For 20 films that contain zinc I calculated the surface energy and mean nearest-neighbour distance with MACE-MPA-0, using MACE. The results are in the table.

| crystal | crystal structure | film | surface energy (J/m²) | mean nearest-neighbour distance (Å) |
|---|---|---|---|---|
| MgZn5O6(100) | C2 | 4.8 Å | 0.986 | 1.92 |
| ScZnGaO4(11-20) | R3m | 6.5 Å | 0.975 | 1.94 |
| MgZn2CdO4(010) | Cm | 6.6 Å | 0.855 | 1.97 |
| ScZnInO4(11-20) | R3m | 3.4 Å | 0.780 | 1.99 |
| MgZn2HgO4(11-20) | P3m1 | 5.0 Å | 0.716 | 1.96 |
| Zn3CdO4(11-20) | P3m1 | 8.2 Å | 0.715 | 1.98 |
| Mg3Zn2O5(110) | I4/mmm | 8.6 Å | 0.714 | 2.13 |
| ZnCuO2(11-20) | P3m1 | 9.6 Å | 0.703 | 1.93 |
| ZnAu(110) | CsCl type | 11.2 Å | 0.636 | 2.75 |
| ZnO(100) | P4_2/mnm | 11.1 Å | 0.570 | 1.94 |
| CaZn2Sb2(11-20) | P-3m1 | 6.7 Å | 0.494 | 2.77 |
| SrZn2Sb2(11-20) | P-3m1 | 6.7 Å | 0.467 | 2.81 |
| CdZnS2(110) | I-42d | 7.9 Å | 0.368 | 2.37 |
| Mg3ZnS4(110) | P4/mmm | 7.6 Å | 0.363 | 2.51 |
| Zn2SeS(11-20) | R3m | 7.9 Å | 0.345 | 2.34 |
| ZnCd2SeS2(100) | Imm2 | 8.1 Å | 0.313 | 2.42 |
| MgZnTe2(100) | Pmn2_1 | 8.9 Å | 0.204 | 2.68 |
| ZnTe(110) | zinc blende | 8.7 Å | 0.196 | 2.64 |
| Zn5TeSe2S2(11-20) | R3m | 4.0 Å | 0.188 | 2.36 |
| ZnCdHgTe3(010) | Cm | 4.6 Å | 0.118 | 2.68 |

SrZn2Sb2(11-20) had the largest mean nearest-neighbour distance in the table (2.81 Å), and MgZn5O6(100) had the smallest mean nearest-neighbour distance (1.92 Å). There was a general tendency for a higher surface energy to go with a smaller mean nearest-neighbour distance. CaZn2Sb2(11-20) and Zn5TeSe2S2(11-20) did not fit this. The surface energy of CaZn2Sb2(11-20) was higher (0.494 J/m² against 0.188 J/m²), but its mean nearest-neighbour distance was larger, 2.77 Å against 2.36 Å.